### Single layers, with calculated electron affinity, ionisation energy and minimum direct gap

Values of electron affinity, ionisation energy and minimum direct gap for 11 single layers. They were calculated in VASP 6.6.1 with LAK. Geometries were not relaxed here. They were taken from a relaxation with PBE.

```
crystal	electron affinity (eV)	ionisation energy (eV)	minimum direct gap (eV)
Zn2BrN	3.4	4.4	1.0
Sb2S3	4.0	5.6	1.8
BiSb3Te6	4.1	5.1	1.0
Sb2Se3	4.1	5.3	1.3
InSe	4.2	6.3	2.1
Sc4Se3O3	4.6	5.8	1.4
BiSbSe3	4.7	5.8	1.5
Sc4Se3S3	4.9	7.0	2.1
MoS3	5.5	6.9	1.6
HfSn2S6	5.5	7.2	2.1
MoO3	6.6	8.9	3.2
```

The ionisation energy follows the minimum direct gap in most cases. A larger minimum direct gap tends to mean a higher ionisation energy. Sb2S3 goes against this: its minimum direct gap is larger than that of Sc4Se3O3 (1.8 eV against 1.4 eV), yet its ionisation energy is lower (5.6 eV against 5.8 eV).